# Bulk modulus, longitudinal speed of sound and Poisson's ratio of crystals that contain aluminium

Below are 8 crystals that contain aluminium. The bulk modulus, longitudinal speed of sound and Poisson's ratio shown for them are PET-OMAD-S results from UPET.

| crystal | structure | bulk modulus (GPa) | longitudinal speed of sound (km/s) | Poisson's ratio |
|---|---|---|---|---|
| Li2AlPt | F-43m | 86.59 | 4.3 | 0.31 |
| AlInSe3 | P6_3/mmc | 66.37 | 4.2 | 0.36 |
| Al2TeS2 | I4_1md | 29.67 | 4.2 | 0.21 |
| Sc4AlN5 | I4/mmm | 199.49 | 9.9 | 0.17 |
| TiTaNbAl5 | P4/mmm | 119.99 | 6.0 | 0.26 |
| Al5Ru | Pmmm | 115.75 | 6.5 | 0.30 |
| BaSrAl8 | C2/m | 50.74 | 4.9 | 0.32 |
| Sc4AlInN6 | Pmmm | 201.84 | 8.6 | 0.23 |

- Now compare the bulk modulus with the longitudinal speed of sound. Crystals whose bulk modulus is higher mostly have a higher longitudinal speed of sound too. This is a tendency, not a strict rule.
- Compare Li2AlPt with BaSrAl8. The bulk modulus is 86.59 GPa for Li2AlPt and 50.74 GPa for BaSrAl8. The longitudinal speed of sound is 4.3 km/s for Li2AlPt and 4.9 km/s for BaSrAl8. So here the trend breaks, since the longitudinal speed of sound of Li2AlPt is lower.
- In the table, Sc4AlInN6 has the highest bulk modulus. That value is 201.84 GPa. At the other end sits Al2TeS2, with 29.67 GPa.